# Table of bulk modulus, Young's modulus and density for crystals that contain cobalt

This table holds calculated bulk modulus, Young's modulus and density for 11 crystals that contain cobalt. The method was PET-OMat-S, run in UPET.

```
crystal	structure	bulk modulus (GPa)	Young's modulus (GPa)	density (g/cm³)
Ta3AlCo8	C2/m	218.3	271	11.698
Ta8CoNi3	P422	205.6	193	14.930
Co6SiGe2	P-6	181.1	220	8.452
Mn2CoNi	Pmmm	172.8	285	8.892
Hf6CoNi3Si6	Cm	166.1	217	10.039
NbCoAg	Imma	156.5	160	9.310
Fe5Co2	C2/m	154.3	214	8.226
Co3WSi8	Cmmm	152.3	84	5.828
CoNiRuGe6	Imm2	116.6	84	7.526
Al3CoAg	P3m1	110.5	155	5.274
Co3Ge2Se2	R-3m	95.4	134	7.549
```

In most pairs of crystals, the one with the higher bulk modulus also has the higher Young's modulus. Ta8CoNi3 is an exception. Its bulk modulus is higher than that of Mn2CoNi, 205.6 GPa against 172.8 GPa. Yet its Young's modulus is lower, 193 GPa against 285 GPa. The bulk modulus is almost equal for Fe5Co2 (154.3 GPa) and Co3WSi8 (152.3 GPa). The Young's modulus is not: 214 GPa for Fe5Co2, 84 GPa for Co3WSi8.